# Density of states near the Fermi level and Fermi velocity in crystals of two elements

This table covers 11 crystals of two elements. For each, it gives the density of states near the Fermi level and Fermi velocity. We calculated them with PBEsol+SOC in FLEUR MaX-R8.1. All structures were first relaxed with r2SCAN. The calculations here used those structures.

```
crystal  structure  DOS within 0.2 eV of the Fermi level (states/eV per atom)  mean Fermi velocity (×10⁵ m/s)
NbN      NiAs type                                                      0.209                             4.4
ZnO      CsCl type                                                      0.262                             1.5
NiSi2     fluorite                                                      0.297                             6.5
IrSi2     fluorite                                                      0.324                             7.9
CoSi2     fluorite                                                      0.340                             7.5
AlCu          R-3m                                                      0.347                             8.7
PdTe     NiAs type                                                      0.499                             5.6
LaMg3        Fm-3m                                                      0.541                             5.2
InAs     rock salt                                                      0.570                             8.2
LuTe       WC type                                                      1.001                             3.7
AuPt3       I4/mmm                                                      1.165                             2.9
```

Of all crystals here, AuPt3 has the highest density of states near the Fermi level, with 1.165 states/eV per atom. At the other end is NbN, with 0.209 states/eV per atom. We find no clear link between the density of states near the Fermi level and the Fermi velocity here.